# Calculated ionisation energy and band gap of films with (100) faces

Calculations with PBE, carried out in CP2K 2026.2, provide the ionisation energy and band gap of the 19 films with (100) faces listed below. The crystal structures used here had previously been relaxed with PBEsol.

| crystal | crystal structure | film | ionisation energy (eV) | band gap (eV) |
|---|---|---|---|---|
| Ga2InAs2P(100) | Imm2 | 4.0 Å | 5.136 | 1.5 |
| SiGe(100) | I-4m2 | 5.9 Å, H-capped | 4.730 | 1.5 |
| ZnGeN2(100) | Pna2_1 | 5.4 Å | 5.699 | 1.6 |
| Sc2AlIn2N5(100) | – | 9 Å, Al at the surface | 4.548 | 0.2 |
| Na3VO4(100) | I-42m | 12.5 Å | 5.339 | 2.3 |
| Ga2In3Sb5(100) | C2 | 20.1 Å | 4.624 | 0.6 |
| TiO2(100) | Pbcn | 6.8 Å | 7.782 | 2.5 |
| LaYV2O8(100) | I-4m2 | 3.6 Å | 6.846 | 3.3 |
| CaLi2GeO4(100) | I-42m | 12.8 Å | 6.992 | 3.6 |
| SrTiO3(100) | I4/mcm | 11.0 Å | 6.237 | 2.6 |
| YSc2InN4(100) | I-4m2 | 9.3 Å | 3.721 | 1.0 |
| Si2GeC(100) | Pmn2_1 | 8.1 Å | 4.972 | 0.3 |
| GeO2(100) | P4_2/mnm | 8.8 Å | 8.531 | 2.1 |
| Ga5SbAs4(100) | Imm2 | 4.1 Å | 4.977 | 1.4 |
| TaBiTe4(100) | Pmn2_1 | 3.9 Å | 5.440 | 1.8 |
| TaAlO4(100) | C2/m | 11.6 Å | 7.681 | 4.0 |
| TiSiO4(100) | Pmn2_1 | 4.2 Å | 6.607 | 0.5 |
| WO3(100) | P4/ncc | 10.5 Å | 8.672 | 1.5 |
| In3SbP2(100) | I-4m2 | 4.3 Å | 4.772 | 1.1 |

The data indicate that ionisation energy and band gap tend to increase together. A higher ionisation energy is mostly accompanied by a larger band gap. The tendency is not followed by WO3(100) and SrTiO3(100). Here WO3(100) has the higher ionisation energy, 8.672 eV compared with 6.237 eV, while its band gap of 1.5 eV is smaller than the value of 2.6 eV for SrTiO3(100). The ionisation energy ranges from 3.721 eV for YSc2InN4(100) to 8.672 eV for WO3(100). A mean ionisation energy of 7.187 eV is obtained for the 9 crystals that contain oxygen, against 4.862 eV for all others.